Crystals of four elements compared by Poisson's ratio, density and bulk modulus

Using Stillinger-Weber as implemented in LAMMPS 22 Jul 2025, we obtain the Poisson's ratio, density and bulk modulus of 12 crystals of four elements, shown in the table.

```
crystal      structure  Poisson's ratio  density (g/cm³)  bulk modulus (GPa)
Zn3Cd3SeS5        P3m1            0.291             4.71                75.2
Cd6TeSeS4         C222            0.246             5.23                56.2
Cd4Te2SeS         Amm2            0.276             5.66                48.2
Cd6Te4SeS           Cm            0.285             5.74                46.5
Zn3Hg2SeS4        Imm2            0.359             5.96                74.4
Cd3HgTe2S2          Cm            0.298             6.11                50.9
ZnCdHg2S4        P-42m            0.320             6.20                67.3
Cd4HgTe2Se3         Cm            0.291             6.29                48.3
Zn3Hg2Se4S         R3m            0.324             6.47                64.4
Cd2Hg2Se3S          Pm            0.293             6.84                54.9
CdHg3Te2S2        Cmm2            0.336             7.38                50.4
Hg5TeSe2S2        C222            0.344             8.05                55.3
```

With 8.05 g/cm³, Hg5TeSe2S2 tops the table in density, and Zn3Cd3SeS5 comes last with 4.71 g/cm³. A higher density largely goes together with a higher Poisson's ratio, though not for every pair of crystals.

The tendency does not hold for Cd2Hg2Se3S and Zn3Hg2SeS4. With a density of 6.84 g/cm³, Cd2Hg2Se3S exceeds Zn3Hg2SeS4 (5.96 g/cm³) in this respect, but its Poisson's ratio of 0.293 is lower than that of Zn3Hg2SeS4, which is 0.359. The mean density is 6.66 g/cm³ among the 8 crystals that contain mercury and 5.33 g/cm³ among the others.